The table below lists the minimum direct gaps of 16 crystals that contain silicon, calculated at the MS2 level with GPAW 26.7.0. All calculations were carried out on structures that had been relaxed beforehand using r2SCAN. The mean atomic mass is not a calculated result but follows directly from the chemical formula.

| crystal | structure | mean atomic mass (u) | minimum direct gap (eV) |
|---|---|---|---|
| Si7Ge | P-4m2 | 33.65 | 1.119 |
| HfSiO4 | P321 | 45.10 | 4.860 |
| SiGe | Imm2 | 50.36 | 1.485 |
| SiSn | wurtzite | 73.40 | 0.643 |
| Si11Ge5 | Pm | 42.01 | 0.747 |
| SiGe5 | P3m1 | 65.21 | 0.820 |
| Mg2SiGeO6 | Cc | 24.53 | 4.224 |
| Si2GeSnO8 | C2 | 31.29 | 3.896 |
| SiGe | wurtzite | 50.36 | 1.025 |
| Si3P4 | P-43m | 29.74 | 0.938 |
| SiGe3 | R3m | 61.49 | 0.819 |
| SiGeO4 | P2_1 | 27.45 | 4.971 |
| Si2GeCO8 | C2 | 22.40 | 5.262 |
| VCoSi | half-Heusler | 45.99 | 1.442 |
| Si5GeC6 | P3m1 | 23.76 | 3.420 |
| HfSiO4 | P-4m2 | 45.10 | 2.995 |

Of all entries, Si2GeCO8 shows the largest minimum direct gap, 5.262 eV, and SiSn the smallest, 0.643 eV. Across the table, the mean atomic mass generally runs opposite to the minimum direct gap: where the minimum direct gap is larger, the mean atomic mass is usually lower. Not all pairs follow the trend. For HfSiO4 (P321), the minimum direct gap is larger than for Si3P4 (4.860 eV against 0.938 eV), while the mean atomic mass of HfSiO4 (P321) (45.10 u) is higher than that of Si3P4 (29.74 u). For the 6 crystals that contain oxygen, the mean minimum direct gap amounts to 4.368 eV, whereas the other crystals have a mean of 1.246 eV.